Computed maximum atomic spin moment, substitution energy and maximum gap near the Fermi level of oxygen-doped crystals

The following maximum atomic spin moment, substitution energy and maximum gap near the Fermi level of 8 oxygen-doped crystals were calculated with VASP at the r2SCAN level.

```
crystal      crystal structure                            defect  max. spin moment of an atom (μB)  substitution energy (eV)  max. gap near the Fermi level (eV)
B2PN                     P-4m2         O-doped, cell of 32 atoms                             0.186                      -2.7                                 0.5
CaCrF4                  I4/mcm         O-doped, cell of 24 atoms                             3.741                       1.3                                 1.1
Ca3LiMgB3N6               R-3m         O-doped, cell of 28 atoms                             0.143                      -1.4                                 1.3
GaAl3N4                     Pm         O-doped, cell of 32 atoms                             0.128                      -0.3                                 2.8
Al5GaN6                   P31m         O-doped, cell of 36 atoms                             0.283                      -0.2                                 3.0
RbBr                 rock salt         O-doped, cell of 32 atoms                             0.789                       3.5                                 3.6
BN                           –  O-doped, sheet, cell of 32 atoms                             0.093                       2.0                                 4.9
CaF2                  fluorite         O-doped, cell of 48 atoms                             0.717                       4.9                                 6.3
```

The maximum gap near the Fermi level of O-doped CaF2, 6.3 eV, is the largest maximum gap near the Fermi level listed, while that of O-doped B2PN, 0.5 eV, is the smallest maximum gap near the Fermi level. As a rule, though not strictly, maximum gaps near the Fermi level and substitution energies rise together in this table. The tendency does not hold for O-doped GaAl3N4 and O-doped CaCrF4. With a larger maximum gap near the Fermi level (2.8 eV against 1.1 eV), O-doped GaAl3N4 still has a lower substitution energy (-0.3 eV against 1.3 eV).